### Crystals that contain iodine: effective electron mass and band gap

Using GPAW at the GLLB-SC level, we obtained the effective electron mass and band gap of 8 crystals that contain iodine, as listed below. All calculations were performed on structures relaxed beforehand with r2SCAN+D3(BJ).

\begin{tabular}{lrrr}
\hline
crystal & structure & electron mass (mₑ) & band gap (eV) \\
\hline
PI3 & P6\_3 & 1.209 & 3.30 \\
MgI2 & CdI2 type & 0.487 & 6.01 \\
BiSbS2I2 & Pmn2\_1 & 0.396 & 2.78 \\
PbI2 & P6\_3mc & 0.385 & 3.78 \\
Hg2ICl & I4mm & 0.346 & 2.66 \\
CuI & P3m1 & 0.234 & 3.12 \\
HgI2 & P4\_2/nmc & 0.213 & 2.10 \\
HgI & I4/mmm & 0.199 & 2.34 \\
\hline
\end{tabular}

- Among the crystals listed, the largest band gap is found for MgI2, at 6.01 eV, while HgI2 has the smallest, at 2.10 eV.
- With few exceptions, the band gap is larger where the effective electron mass is larger.
- For PI3 and MgI2, the trend does not hold: the effective electron mass is 1.209 mₑ for PI3 and 0.487 mₑ for MgI2, whereas the band gap is 3.30 eV and 6.01 eV, respectively, so the band gap of PI3 is smaller.
- The 3 crystals that contain mercury have a mean band gap of 2.37 eV, compared with 3.80 eV for the rest.